# Density of states near the Fermi level and maximum atomic spin moment for point defects in crystals that contain nickel

This table holds 7 point defects in crystals that contain nickel. Its columns give the density of states near the Fermi level and maximum atomic spin moment. All values came from BEEF-vdW calculations in VASP. The crystal structures had been relaxed with r2SCAN before these calculations.

| crystal | crystal structure | defect | DOS within 0.4 eV of the Fermi level (states/eV per atom) | max. spin moment of an atom (μB) |
|---|---|---|---|---|
| FeNiPt2 | P4/mmm | Mn-doped, cell of 32 atoms | 0.892 | 3.749 |
| MnNi3 | Cu3Au type | Pt-doped, cell of 32 atoms | 1.050 | 3.335 |
| FeNi3 | Cu3Au type | Al-doped, cell of 32 atoms | 0.920 | 2.896 |
| CoNi9Pd2 | P4/mmm | Ni vacancy (site 2 of 4), cell of 47 atoms | 1.389 | 1.823 |
| Ni3Pt | Cu3Au type | Ir-doped, cell of 32 atoms | 1.497 | 0.770 |
| Ni8Ge | I4/mmm | Ni vacancy (next to 2 Ge and 10 Ni), cell of 26 atoms | 1.414 | 0.411 |
| Al6Co3NiRu2 | Pmmm | C interstitial, cell of 25 atoms | 0.431 | 0.352 |

Ir-doped Ni3Pt had the highest density of states near the Fermi level in the table, 1.497 states/eV per atom. The C interstitial in Al6Co3NiRu2 had the lowest, 0.431 states/eV per atom. We looked for a link between density of states near the Fermi level and maximum atomic spin moment. The table showed none that was clear. The Ni vacancy in CoNi9Pd2 and the Ni vacancy in Ni8Ge had nearly the same density of states near the Fermi level, 1.389 states/eV per atom and 1.414 states/eV per atom. Their maximum atomic spin moment differed clearly: 1.823 μB against 0.411 μB.